All volume per atom and formation energy values for the 12 crystals that contain vanadium below were calculated in CP2K 2026.2 at the PBE level.

| crystal | structure | volume per atom (Å³) | formation energy (eV/atom) |
|---|---|---|---|
| ScVSbP | P6_3mc | 18.79 | -0.823 |
| Li2HfV | Pmmm | 17.45 | 0.411 |
| Nb3V3Ru2 | R3m | 15.17 | -0.213 |
| NaVO3 | C2/c | 14.95 | -2.319 |
| VMoSi3Ge | Amm2 | 13.76 | -0.360 |
| Ba2HfVO6 | P4/mmm | 13.70 | -3.016 |
| HfVCo2Si2 | Pmc2_1 | 13.25 | -0.676 |
| YV2InO8 | I-4 | 11.83 | -2.476 |
| TaV2C3 | P-6m2 | 11.57 | -0.428 |
| HfVWC3 | P3m1 | 10.50 | -0.479 |
| NbVC2 | C2/m | 10.26 | -0.503 |
| V4CN3 | Pm-3m | 8.78 | -0.921 |

The volume per atom ranges from 8.78 Å³ for V4CN3 up to 18.79 Å³ for ScVSbP. The values give no clear sign that the volume per atom depends on the formation energy here. For the 4 crystals that contain carbon, the mean volume per atom comes to 10.28 Å³, and for the others to 14.86 Å³. These results say nothing about whether each of the crystals can be made, and several exist only on paper.